Minimum optical phonon frequency and elastic constant C44 of crystals of space group P4/mmm

The table below lists the minimum optical phonon frequency and elastic constant C44 of 8 crystals of space group P4/mmm, all calculated with PBE in SIESTA 5.4.2.

```
crystal    min. optical phonon at Γ (cm⁻¹)  C44 (GPa)
TaCo2Rh                                131     178.02
HfTiC2                                 221     166.20
TiAl6W                                 128     101.37
Na2TaNbO6                             -117      77.66
Mg4GeSn                                 86      33.28
Cs5ICl4                                -30       3.36
K5ICl4                                 -45       2.90
Rb5ICl4                                -38       2.80
```

As a rule of thumb, the minimum optical phonon frequency tends to be higher where the elastic constant C44 is higher. There are exceptions. Not all crystals follow this pattern. The elastic constant C44 is higher for Na2TaNbO6 (77.66 GPa) than for Cs5ICl4 (3.36 GPa), whereas the minimum optical phonon frequency of Na2TaNbO6 (-117 cm⁻¹) is lower than that of Cs5ICl4 (-30 cm⁻¹).

No crystal here goes above the elastic constant C44 of TaCo2Rh, which is 178.02 GPa, or below that of Rb5ICl4, which is 2.80 GPa. K5ICl4 2.90 GPa, Rb5ICl4 2.80 GPa, Cs5ICl4 3.36 GPa: along this series, where one element moves down its group, the elastic constant C44 neither rises nor falls all the way.

A quick reminder about the phonon frequencies listed here: a negative entry marks an imaginary frequency, and that tells us the structure is not stable in this form.